Here are 8 point defects in crystals that contain zinc, each with its maximum gap near the Fermi level, change in volume per atom and distance to the site's neighbours as calculated with PBE in Quantum ESPRESSO 7.5.

```
crystal     crystal structure                                             defect  max. gap near the Fermi level (eV)  change in volume (%)  mean distance to neighbours (Å)
Mg4ZnO5                  C2/m                          H-doped, cell of 30 atoms                               3.426                 1.917                             2.23
Zn2SeS                 Pmn2_1                                           12.5% As                               1.258                 0.751                             2.41
MgZnO2                   P3m1  16.7% N, +2.4% biaxial strain in the (0001) plane                               1.166                −0.388                             2.02
Zn4TeSe3                P-43m                          P-doped, cell of 32 atoms                               1.060                −2.391                             2.32
ZnO                 rock salt                         Sb-doped, cell of 54 atoms                               0.666                 3.156                             2.29
Zn3HgSeS3                P3m1                         Li-doped, cell of 32 atoms                               0.645                −2.724                             2.44
Zn3Cd2SeS4                R3m                         Br-doped, cell of 30 atoms                               0.480                 3.423                             2.75
Zn3CdO4                   R3m                         Li-doped, cell of 32 atoms                               0.429                −1.075                             2.02
```

The maximum gap near the Fermi level is largest for H-doped Mg4ZnO5 (3.426 eV) and smallest for Li-doped Zn3CdO4 (0.429 eV). In this set, the maximum gap near the Fermi level and the distance to the site's neighbours seem to vary independently of each other.